Calculated defect formation energy and outward shift of the neighbours for silicon vacancies

The values of defect formation energy and outward shift of the neighbours below were calculated, not measured. They cover 13 silicon vacancies and were obtained with SevenNet-l3i5 in SevenNet 0.13.0.

```
crystal,crystal structure,defect,defect formation energy (eV),mean outward shift of neighbours (Å)
Si3Ge5,P3m1,"Si vacancy (site 1 of 3), cell of 31 atoms",1.88,-0.3
Si7C,Amm2,"Si vacancy (site 2 of 5), cell of 31 atoms",1.11,-0.3
TiSi3O8,P2/m,"Si vacancy (site 1 of 2), cell of 47 atoms",13.53,0.2
Si,I4_1/amd,"Si vacancy, −0.8% biaxial strain in the (001) plane, cell of 31 atoms",2.09,-0.3
Si14GeC,P3m1,"Si vacancy (site 2 of 14), cell of 47 atoms",2.04,-0.3
HfCo2Si2,I4/mmm,"Si vacancy, cell of 24 atoms",2.75,-0.2
ZrSiC2,R3m,"Si vacancy, cell of 27 atoms",5.10,0.6
ZrBeSi,P6_3/mmc,"Si vacancy, cell of 23 atoms",2.56,-0.1
W2MoSi6,C2/m,"Si vacancy (next to 3 Mo, 5 Si and 2 W), cell of 26 atoms",1.22,0.0
YTaSi2O8,I-4,"Si vacancy (site 1 of 2), cell of 23 atoms",12.99,0.2
TiSiC2,R3m,"Si vacancy (site 2 of 4), cell of 47 atoms",3.50,1.3
Ge2SiN4,P2_1/m,"Si vacancy, cell of 27 atoms",11.15,0.1
RuSi,P2_13,"Si vacancy, cell of 31 atoms",2.35,0.0
```

On the whole, the defect formation energy follows the outward shift of the neighbours upward. The Si vacancy in W2MoSi6 and the Si vacancy in Si go against the tendency. The outward shift of the neighbours is larger for the Si vacancy in W2MoSi6, at 0.0 Å against -0.3 Å. Its defect formation energy is still lower, at 1.22 eV against 2.09 eV. The defect formation energy ranges from 1.11 eV for the Si vacancy in Si7C to 13.53 eV for the Si vacancy in TiSi3O8. Defects here are neutral. Atoms added or removed are exchanged with the pure elements.